**Calculated formation energy and mean nearest-neighbour distance of crystals of space group P-6m2 that contain oxygen**

All entries in the table below, the formation energy and mean nearest-neighbour distance of 15 crystals of space group P-6m2 that contain oxygen, are results of calculations with PBE performed in VASP.

```
crystal    formation energy (eV/atom)  mean nearest-neighbour distance (Å)
Na2LiSbO4                       −1.32                                 2.09
MgTiCu2O4                       −1.65                                 2.02
KZn4AsO3                        −0.94                                 2.12
Ga2CO                           −0.35                                 2.04
Na2SrSnO4                       −1.76                                 2.19
MgZrCu2O4                       −1.71                                 2.07
V3GeS4O                         −0.56                                 2.25
K2NbAuO4                        −1.49                                 2.15
Al2GaInO6                       −2.00                                 1.99
MgZnO2                          −2.03                                 2.03
NaNbO2                          −1.66                                 2.19
Al2CO                           −1.22                                 2.01
Na2LiBiO4                       −1.11                                 2.17
Na2LiAsO4                       −1.28                                 1.97
La4P2O3                         −2.39                                 2.57
```

Of the crystals in the table, Ga2CO has the highest formation energy, at −0.35 eV/atom, and La4P2O3 the lowest, at −2.39 eV/atom. The mean nearest-neighbour distance does not follow the formation energy in any recognisable way across this set. Along Na2LiAsO4 −1.28 eV/atom, Na2LiSbO4 −1.32 eV/atom, Na2LiBiO4 −1.11 eV/atom, in which one element descends its group of the periodic table, the formation energy moves up and down rather than in one direction.